### Computed volume per atom and density of crystals of four elements

Calculations with PBE in VASP provided the volume per atom and density of the 11 crystals of four elements collected in the following table.

| crystal | structure | volume per atom (Å³) | density (g/cm³) |
|---|---|---|---|
| CaBHO3 | P2_1/c | 10.95 | 2.524 |
| AlGa2PN2 | I-4m2 | 13.91 | 4.486 |
| SrGeTeSe6 | P312 | 29.84 | 4.709 |
| LiOsSi2O6 | Fm-3m | 11.20 | 5.181 |
| Ba6Bi2PN | P-6m2 | 39.34 | 5.433 |
| VGeSnC | Pmm2 | 19.09 | 5.531 |
| GaIn4Bi3As2 | I-4m2 | 34.35 | 6.313 |
| Sc2AlIn3N6 | Fmmm | 11.89 | 6.347 |
| La2ZnAgSb4 | P-4m2 | 26.68 | 7.299 |
| HfW3S4O4 | Cmmm | 15.23 | 8.379 |
| TiTaSiGe | Pmmm | 15.95 | 8.578 |

- The values of the volume per atom span the interval between 10.95 Å³, found for CaBHO3, and 39.34 Å³, found for Ba6Bi2PN.
- No evident connection between the density and the volume per atom can be discerned in these data.
- For any crystal, density follows from two quantities: the mean atomic mass and the volume per atom. Dividing the former, in u, by the latter, in Å³, and multiplying by 1.6605 gives the density in g/cm³.
- Among the crystals in the table, 3 contain oxygen. Their mean volume per atom is 12.46 Å³, compared with 23.88 Å³ for the remainder.